## Shear modulus, minimum optical phonon frequency and elastic constant C11 of crystals that contain aluminium: Calculated Values

For 18 crystals that contain aluminium, the shear modulus, minimum optical phonon frequency and elastic constant C11 were calculated with MACE-MPA-0 using MACE 0.3.16, and the table gives the results.

```
crystal      structure  shear modulus (GPa)  min. optical phonon at Γ (cm⁻¹)  C11 (GPa)
Al2Ga2Sb3P       P-4m2                 28.3                            57.26      97.55
AlIn5Pd3          P3m1                 21.2                            39.68     104.19
Al5As4P            I-4                 37.6                           117.34     128.59
YbLaAl2O6        P-3m1                 39.7                            65.02     133.94
Al6P2C3           R-3m                 45.4                            62.55     171.27
AlCu         NiAs type                 53.1                           143.05     175.19
Al5Ni4Cu         P-6m2                 63.2                            61.17     177.15
Ti3Al2Cu2         I4mm                 60.5                            91.53     181.66
LaLuAl2O6        P-3m1                 60.2                            84.62     182.20
AlCoCu2            R3m                 52.2                            86.93     208.73
AlNiCu2           R-3m                 58.1                            92.47     218.51
Al2Pd            P-62m                 42.5                            59.86     225.26
MgAl3GaCdO8        R3m                 71.5                           147.25     285.07
Ga3AlN4           P3m1                102.4                           103.20     312.36
CrAlWC          P6_3mc                106.3                            62.25     333.72
AlGa2InO6           R3                 83.6                           142.82     335.47
NbAlC2          P4/mmm                 95.5                          -167.51     371.10
AlB2            P6/mmm                 70.7                           244.99     439.26
```

AlB2 has the highest elastic constant C11, 439.26 GPa, while Al2Ga2Sb3P has the lowest, 97.55 GPa. Crystals with a higher elastic constant C11 mostly have a higher shear modulus as well.

Al2Pd and Al5Ni4Cu run against this tendency: Al2Pd has the higher elastic constant C11 (225.26 GPa against 177.15 GPa), yet its shear modulus is lower, 42.5 GPa against 63.2 GPa. Averaged over the 3 crystals that contain phosphorus, the elastic constant C11 is 132.47 GPa, against 245.59 GPa for the rest.

In the phonon frequency table, a negative entry stands for an imaginary frequency, which means the structure is not stable as given.